Calculated maximum shift of a host atom and gap between filled and empty levels of point defects in crystals that contain nitrogen

Table 1 lists the maximum shift of a host atom and gap between filled and empty levels of 6 point defects in crystals that contain nitrogen, calculated at the PBE level with the unnamed plane-wave code.

| crystal | crystal structure | defect | max. shift of a host atom (Å) | gap between filled and empty levels (eV) |
|---|---|---|---|---|
| LiSiNO | Pca2_1 | Li interstitial, cell of 33 atoms | 0.983 | 0.000 |
| Ge3N4 | P6_3/m | Ge vacancy, cell of 41 atoms | 0.321 | 0.128 |
| Zr3N4 | Fd-3m | N vacancy, cell of 27 atoms | 0.113 | 0.000 |
| Sc3AlN4 | I4/mmm | Sc-on-Al antisite, cell of 32 atoms | 0.093 | 0.238 |
| Sc3Al2GaN6 | R3 | N vacancy (site 2 of 4), cell of 23 atoms | 0.079 | 0.044 |
| Sc5InN6 | P2/m | In-on-Sc antisite (site 2 of 3), cell of 24 atoms | 0.069 | 0.753 |

A mean gap between filled and empty levels of 0.345 eV is found for the 3 crystals that contain scandium, and one of 0.043 eV for all others. A larger gap between filled and empty levels mostly goes together with a smaller maximum shift of a host atom. Exceptions do occur. The Ge vacancy in Ge3N4 has a larger gap between filled and empty levels than the N vacancy in Zr3N4 (0.128 eV against 0.000 eV), yet its maximum shift of a host atom is larger (0.321 Å against 0.113 Å).